Here we turn to 12 crystals that contain copper, whose electron mean free path at 300 K and electron–phonon coupling constant were calculated with PBEsol. All calculations were made in the unnamed plane-wave code, and the table below sets out the results.

\begin{tabular}{lrr}
\hline
crystal & electron mean free path at 300 K (nm) & electron–phonon coupling λ \\
\hline
TaAl6Cu (P4/mmm) & 4 & 0.93 \\
TiAl5Cu (P4/mmm) & 5 & 0.51 \\
LaCu5 (P6/mmm) & 5 & 0.45 \\
Al2Cu (I4/mcm) & 16 & 0.38 \\
CuAgRhIr (P3m1) & 7 & 0.30 \\
Cu3Ge (I4/mmm) & 14 & 0.28 \\
Cu5Sn (C2) & 16 & 0.28 \\
Cu6RhIr (P-6m2) & 6 & 0.26 \\
Al2Cu (antifluorite) & 25 & 0.25 \\
Cu7Si (Fm-3m) & 19 & 0.19 \\
Al2CuRh3 (P4/mmm) & 15 & 0.19 \\
CuPd (CsCl type) & 27 & 0.11 \\
\hline
\end{tabular}

As a broad tendency, the crystals with the longer electron mean free path at 300 K are those with the smaller electron–phonon coupling constant, but the tendency admits exceptions. Compare Al2Cu (I4/mcm) with Cu6RhIr. The electron mean free path at 300 K is 16 nm for Al2Cu (I4/mcm) and 6 nm for Cu6RhIr, so that of Al2Cu (I4/mcm) is longer. Even so, the electron–phonon coupling constant of Al2Cu (I4/mcm), 0.38, is larger than that of Cu6RhIr, 0.26. The electron–phonon coupling constant spans a range from 0.11 for CuPd up to 0.93 for TaAl6Cu.